The values of electron affinity, band gap and ionisation energy shown here for 11 films that contain oxygen were obtained from calculations with LAK, run in VASP. Before these calculations, all structures were relaxed with PBEsol.

| crystal | crystal structure | film | electron affinity (eV) | band gap (eV) | ionisation energy (eV) |
|---|---|---|---|---|---|
| Y2ScAlO6(11-20) | P-6m2 | 3.5 Å | 2.27 | 3.940 | 6.2 |
| MgO(11-20) | P6_3/mmc | 7.0 Å | 2.15 | 3.534 | 5.7 |
| SnSiO4(010) | Pc | 10.7 Å | 4.99 | 3.388 | 8.4 |
| ZrO2(100) | P4_2/nmc | 5.4 Å | 1.98 | 3.044 | 5.0 |
| SrLaGaO4(100) | I4mm | 5.8 Å | 1.73 | 2.797 | 4.5 |
| LaCuSeO(100) | P4/nmm | 6.0 Å | 2.17 | 1.142 | 3.3 |
| CsInO2(11-20) | P6_3/mmc | 6.8 Å | 1.77 | 2.621 | 4.4 |
| RbTlO(100) | P4/nmm | 12.7 Å | 2.91 | 0.744 | 3.7 |
| TiO2(10-11) | P6_222 | 7.8 Å | 4.31 | 3.984 | 8.3 |
| SiGeO4(100) | Pmn2_1 | 8.4 Å | 5.46 | 1.847 | 7.3 |
| SiO2(0001) | P3_121 | 5.5 Å | 4.57 | 4.088 | 8.7 |

- The largest electron affinity in the table belongs to SiGeO4(100) (5.46 eV), the smallest to SrLaGaO4(100) (1.73 eV).
- Crystals with a higher ionisation energy tend to have a larger electron affinity as well, though not in every case.
- The tendency does not hold for MgO(11-20) and RbTlO(100). Although the ionisation energy of MgO(11-20) is higher (5.7 eV compared with 3.7 eV), its electron affinity of 2.15 eV is smaller than the 2.91 eV of RbTlO(100).
- Likewise, SrLaGaO4(100) has the higher ionisation energy when set against LaCuSeO(100), at 4.5 eV versus 3.3 eV, while its electron affinity, at 1.73 eV, is smaller than the 2.17 eV of LaCuSeO(100).
- The mean electron affinity is 5.01 eV for the 3 crystals that contain silicon and 2.41 eV for all other entries.